### Results for crystals of the CsCl type: maximum zone-centre phonon frequency without LO shift and lattice parameter a

For 7 crystals of the CsCl type, the maximum zone-centre phonon frequency without LO shift and lattice parameter a were calculated with LAK using VASP. The results are given in the table below.

```json
[
  {"crystal": "CsI", "max. phonon at Γ, no LO shift (cm⁻¹)": 61.1, "a (Å)": 4.6222},
  {"crystal": "CsBr", "max. phonon at Γ, no LO shift (cm⁻¹)": 73.2, "a (Å)": 4.3253},
  {"crystal": "CsCl", "max. phonon at Γ, no LO shift (cm⁻¹)": 101.0, "a (Å)": 4.1342},
  {"crystal": "InPd", "max. phonon at Γ, no LO shift (cm⁻¹)": 112.4, "a (Å)": 3.3474},
  {"crystal": "TaRu", "max. phonon at Γ, no LO shift (cm⁻¹)": 148.2, "a (Å)": 3.1977},
  {"crystal": "AlPt", "max. phonon at Γ, no LO shift (cm⁻¹)": 210.4, "a (Å)": 3.0817},
  {"crystal": "AlNi", "max. phonon at Γ, no LO shift (cm⁻¹)": 342.8, "a (Å)": 2.8928}
]
```

The lattice parameter a ranged from 2.8928 Å for AlNi to 4.6222 Å for CsI. The ranking by lattice parameter a reproduced the ranking by maximum zone-centre phonon frequency without LO shift exactly, but in reverse. The series CsCl 4.1342 Å, CsBr 4.3253 Å, CsI 4.6222 Å differed only in one element, taken from successive rows of the same group, and the lattice parameter a grew monotonically.